## Electron affinity, band gap and ionisation energy across films with (11-20) faces

This table covers 19 films with (11-20) faces. It shows electron affinity, band gap and ionisation energy. These were computed with r2SCAN, using the unnamed code. The structures used here come from an earlier relaxation with PBEsol.

| crystal | crystal structure | film | electron affinity (eV) | band gap (eV) | ionisation energy (eV) |
|---|---|---|---|---|---|
| GeSn(11-20) | P3m1 | 8.6 Å, H-capped | 3.814 | 0.795 | 4.61 |
| VTl2CS(11-20) | P-6m2 | 3.5 Å | 3.037 | 0.678 | 3.71 |
| Ga5AsP4(11-20) | R3m | 7.8 Å | 4.113 | 1.396 | 5.51 |
| Ga4InAs5(11-20) | R3m | 6.1 Å | 4.711 | 0.488 | 5.20 |
| ZnS(11-20) | R3m | 5.7 Å | 3.237 | 3.128 | 6.37 |
| ZnHgSeS(11-20) | R3m | 12.2 Å | 4.577 | 1.310 | 5.89 |
| TaSiC2(11-20) | P3m1 | 6.4 Å | 3.953 | 0.294 | 4.25 |
| GaIn2Sb3(11-20) | P3m1 | 6.8 Å | 4.482 | 0.288 | 4.77 |
| MgZnO2(11-20) | P3m1 | 4.9 Å | 3.179 | 2.598 | 5.78 |
| Al4SbP3(11-20) | R3m | 8.0 Å | 4.297 | 1.101 | 5.40 |
| LaCoO3(11-20) | R-3c | 8.1 Å | 4.940 | 0.337 | 5.28 |
| GaAlAs2(11-20) | R3m | 18.0 Å | 4.193 | 1.192 | 5.38 |
| In2TlP3(11-20) | P3m1 | 4.2 Å | 3.629 | 1.836 | 5.46 |
| Sn(11-20) | R-3 | 12.7 Å, H-capped | 4.195 | 0.272 | 4.47 |
| In2SbAs(11-20) | R3m | 11.2 Å | 4.008 | 0.878 | 4.89 |
| MgGaInO4(11-20) | R3m | 6.7 Å | 3.985 | 2.361 | 6.35 |
| SnPb4Se5(11-20) | R-3m | 4.3 Å | 3.166 | 1.625 | 4.79 |
| SiGeSn2(11-20) | R3m | 4.2 Å, H-capped | 3.193 | 1.947 | 5.14 |
| Cd4As2S(11-20) | P3m1 | 8.9 Å | 4.133 | 1.143 | 5.28 |

The highest ionisation energy in the table belongs to ZnS(11-20). The lowest belongs to VTl2CS(11-20). Compare ionisation energy and band gap. In most cases, the crystal with the higher ionisation energy also has the larger band gap. Compare Al4SbP3(11-20) with SnPb4Se5(11-20). Al4SbP3(11-20) has the higher ionisation energy: 5.40 eV against 4.79 eV. Its band gap is smaller, though: 1.101 eV against 1.625 eV. Group the crystals. 3 of them contain zinc, with a mean ionisation energy of 6.01 eV. The others give a mean of 5.03 eV.